## Computed mean nearest-neighbour distance, band gap and Young's modulus of crystals that contain tin

We calculated the mean nearest-neighbour distance, band gap and Young's modulus of 13 crystals that contain tin with rVV10, using the unnamed plane-wave code, and the results are collected in the table. The column for mean atomic mass is determined by the formula alone, not by the calculations.

```
crystal	structure	mean nearest-neighbour distance (Å)	band gap (eV)	mean atomic mass (u)	Young's modulus (GPa)
Sn4TeS7	Fmm2	2.493	0.0	68.9	33.5
SnPb3Se4	C2/m	2.813	0.0	132.0	35.0
NbSn3S8	P-3m1	2.562	0.0	58.8	47.1
Sn3Te5Se	R3	3.000	0.0	119.2	24.4
TiSn2Te2S4	C2/m	2.606	0.0	74.3	39.7
SnTe	Pnma	3.012	0.3	123.2	29.2
SnO	P4/nmm	2.267	0.4	67.4	56.1
ZrSnSeS3	P3m1	2.628	0.5	64.2	50.5
PtSnS4	P-3m1	2.526	0.5	73.7	65.0
SnS2	P4_2/nmc	2.461	0.6	60.9	36.6
GeSnI4	P2/m	3.101	1.6	116.5	22.0
Ba2TiSnO6	P4/mmm	2.192	1.7	53.7	239.9
SnCl2	CdI2 type	2.898	1.9	63.2	21.7
```

The Young's modulus spans from 21.7 GPa for SnCl2 up to 239.9 GPa for Ba2TiSnO6. There is an inverse tendency here: a higher Young's modulus usually comes with a smaller mean nearest-neighbour distance. One exception is ZrSnSeS3 compared with Sn4TeS7. Although the Young's modulus of ZrSnSeS3 is higher, at 50.5 GPa against 33.5 GPa, its mean nearest-neighbour distance of 2.628 Å is larger than the 2.493 Å of Sn4TeS7.